The table lists the distance to the site's neighbours and maximum gap near the Fermi level of 17 point defects in crystals that contain chlorine. All values were calculated with PBEsol in VASP 6.6.1.

| crystal | crystal structure | defect | mean distance to neighbours (Å) | max. gap near the Fermi level (eV) |
|---|---|---|---|---|
| K2NaCl3 | P-3m1 | 16.7% Se, +1.5% biaxial strain in the (0001) plane | 3.346 | 2.5 |
| KCl | CsCl type | Se-doped, cell of 32 atoms | 3.313 | 3.8 |
| ZrHfN2Cl2 | – | Te-doped, sheet, cell of 24 atoms | 3.242 | 1.1 |
| CaCl2 | fluorite | Te-doped, cell of 48 atoms | 3.111 | 3.2 |
| Ag2BrCl | R-3m | Hg-doped, cell of 28 atoms | 2.995 | 0.9 |
| ScTeCl | – | 14.3% Si, sheet | 2.975 | 0.6 |
| K2BrCl | R-3m | O-doped, cell of 28 atoms | 2.973 | 3.2 |
| CdCl2 | – | 25% In, sheet | 2.749 | 2.5 |
| Cs2NaAlCl6 | Fm-3m | Li-doped, cell of 40 atoms | 2.699 | 4.1 |
| Sc2PICl2 | – | Se-doped, sheet, cell of 24 atoms | 2.633 | 0.6 |
| Mg4AsBr3Cl2 | P-62m | Se-doped, cell of 30 atoms | 2.540 | 1.0 |
| Cs3Sb2Cl9 | P321 | S-doped, cell of 28 atoms | 2.529 | 1.6 |
| AlCl3 | – | 4.17% Se, sheet | 2.483 | 3.7 |
| TiCdCl6 | – | Hf-doped, sheet, cell of 32 atoms | 2.446 | 2.1 |
| Na3ClO | Pm-3m | Pb-doped, cell of 40 atoms | 2.359 | 1.5 |
| Cu4I3Cl | P-42m | 8.33% S, −1% biaxial strain in the (001) plane | 2.174 | 0.9 |
| Sr2CN2Cl2 | C2/m | 25% S | 1.728 | 2.0 |

The distance to the site's neighbours does not follow the maximum gap near the Fermi level in any clear way here. Consider the 3 crystals that contain potassium. Their maximum gap near the Fermi level has a mean of 3.2 eV. The other crystals have a mean maximum gap near the Fermi level of 1.8 eV.